### Ionisation energy, band gap and mean nearest-neighbour distance across films with (11-20) faces

Using the unnamed code and r2SCAN+rVV10, the ionisation energy, band gap and mean nearest-neighbour distance were calculated for 15 films with (11-20) faces, as listed in the table below.

\begin{tabular}{lrrrrr}
\hline
crystal & crystal structure & film & ionisation energy (eV) & band gap (eV) & mean nearest-neighbour distance (Å) \\
\hline
RbPb2AsBr2(11-20) & P-6m2 & 4.3 Å & 4.44 & 1.57 & 2.957 \\
CdPbTe2(11-20) & R-3m & 11.2 Å & 4.76 & 0.22 & 2.948 \\
SnPb2Se3(11-20) & P-3m1 & 4.3 Å & 4.77 & 1.52 & 2.780 \\
CdPbSeS(11-20) & R3m & 6.3 Å & 5.57 & 1.97 & 2.606 \\
MgZn2Te3(11-20) & P3m1 & 4.4 Å & 5.81 & 3.00 & 2.591 \\
CdS(11-20) & wurtzite & 10.3 Å & 6.34 & 2.15 & 2.492 \\
MgCdS2(11-20) & P3m1 & 12.2 Å & 6.52 & 2.79 & 2.434 \\
CaClF(11-20) & P6\_3/mmc & 7.9 Å & 7.35 & 6.12 & 2.407 \\
NaCoO2(11-20) & R-3m & 5.8 Å & 3.69 & 0.54 & 1.954 \\
ZrZnN2(11-20) & P3m1 & 4.9 Å & 4.32 & 2.00 & 1.930 \\
MgZn3O4(11-20) & P3m1 & 8.2 Å & 5.94 & 2.08 & 1.915 \\
MgZnO2(11-20) & R3m & 8.1 Å & 5.61 & 2.26 & 1.914 \\
LiTaO3(11-20) & R3c & 7.8 Å & 7.34 & 3.59 & 1.896 \\
InCuO2(11-20) & P6\_3/mmc & 8.4 Å & 4.51 & 0.46 & 1.892 \\
LiNbO3(11-20) & R3c & 5.1 Å & 6.61 & 4.04 & 1.851 \\
\hline
\end{tabular}

The ionisation energy mostly rises along with the band gap. ZrZnN2(11-20) does not fit this tendency. Its band gap is larger than that of CdPbTe2(11-20) (2.00 eV against 0.22 eV), yet its ionisation energy is lower (4.32 eV against 4.76 eV).